# Minimum direct gap and effective electron mass of crystals that contain arsenic

The table below lists minimum direct gap and effective electron mass for 10 crystals that contain arsenic. All values were calculated with PBEsol in the unnamed plane-wave code.

```
crystal,structure,minimum direct gap (eV),electron mass (mₑ)
FeAsS,P2_1/c,0.95,2.719
CaAsCN,R3m,1.47,1.369
SrCa2As2,P-3m1,1.74,0.662
K3As5O9,P31m,3.03,0.661
Y2BeAs2Te,P-6m2,1.43,0.528
MgZnAsF,P3m1,1.09,0.221
AlGa4InAs2P4,Cm,1.19,0.093
AlIn3AsP3,Cm,0.89,0.073
Ga6As5P,Cm,0.62,0.038
AlGa4As5,R3m,0.59,0.038
```

As a general tendency, the effective electron mass is larger in crystals whose minimum direct gap is larger. An exception appears for K3As5O9 and FeAsS, where K3As5O9 has the larger minimum direct gap (3.03 eV against 0.95 eV) but a smaller effective electron mass (0.661 mₑ against 2.719 mₑ).